Here we collect the band gap, volume per atom and density of 9 crystals of space group I4/mmm. The values come from calculations with PBEsol, run in Quantum ESPRESSO.

```json
[
  {"crystal": "Mn2NiPd", "band gap (eV)": 0.000, "volume per atom (Å³)": 13.2, "density (g/cm³)": 8.644},
  {"crystal": "Li3PO4", "band gap (eV)": 2.594, "volume per atom (Å³)": 7.6, "density (g/cm³)": 3.179},
  {"crystal": "Ba3Sc2O5F2", "band gap (eV)": 3.976, "volume per atom (Å³)": 15.7, "density (g/cm³)": 5.474},
  {"crystal": "BaCu2Se2", "band gap (eV)": 0.250, "volume per atom (Å³)": 20.6, "density (g/cm³)": 6.804},
  {"crystal": "Na2PtH4", "band gap (eV)": 2.053, "volume per atom (Å³)": 12.8, "density (g/cm³)": 4.545},
  {"crystal": "Co", "band gap (eV)": 0.000, "volume per atom (Å³)": 10.6, "density (g/cm³)": 9.266},
  {"crystal": "SrC2", "band gap (eV)": 1.394, "volume per atom (Å³)": 18.4, "density (g/cm³)": 3.354},
  {"crystal": "Sn4PbTe5", "band gap (eV)": 0.000, "volume per atom (Å³)": 31.4, "density (g/cm³)": 6.970},
  {"crystal": "LaCo2Si2", "band gap (eV)": 0.000, "volume per atom (Å³)": 15.6, "density (g/cm³)": 6.679}
]
```

In most cases, a higher density comes with a smaller band gap. Ba3Sc2O5F2 and SrC2 break the pattern. The density is 5.474 g/cm³ for Ba3Sc2O5F2 and 3.354 g/cm³ for SrC2. The band gap is 3.976 eV for Ba3Sc2O5F2 and 1.394 eV for SrC2, so that of Ba3Sc2O5F2 is larger.